Here we collect 10 crystals that contain carbon. For each one the table gives the formation energy and Fermi velocity, calculated with r2SCAN using GPAW 26.7.0.

```
crystal	structure	formation energy (eV/atom)	mean Fermi velocity (×10⁵ m/s)
ZrHfCN	R3m	-1.579	8.80
Hf2SiC	Imm2	-0.318	3.43
YC2	I4/mmm	-0.449	9.53
HfWC2	Pmm2	-0.119	3.15
HfMoC2	P-4m2	-0.082	4.03
TaMoC2	P-6m2	-0.253	3.68
Nb2BC	R-3m	-0.674	5.41
ZrTiCN	R3m	-1.484	6.79
TaC	rock salt	-0.729	9.95
TiCrC2	R-3m	-0.401	3.04
```

On the whole, a higher formation energy goes with a lower Fermi velocity in this table. Expect some exceptions. Compare HfMoC2 with TiCrC2: HfMoC2 has a higher formation energy (−0.082 eV/atom versus −0.401 eV/atom), and still its Fermi velocity of 4.03 ×10⁵ m/s is higher than the 3.04 ×10⁵ m/s of TiCrC2.

A further counterexample: YC2 has a higher formation energy than ZrTiCN (−0.449 eV/atom and −1.484 eV/atom), yet the Fermi velocity of YC2 is higher, at 9.53 ×10⁵ m/s against 6.79 ×10⁵ m/s for ZrTiCN. HfMoC2 comes out on top in formation energy, at −0.082 eV/atom, while ZrHfCN sits at the bottom with −1.579 eV/atom.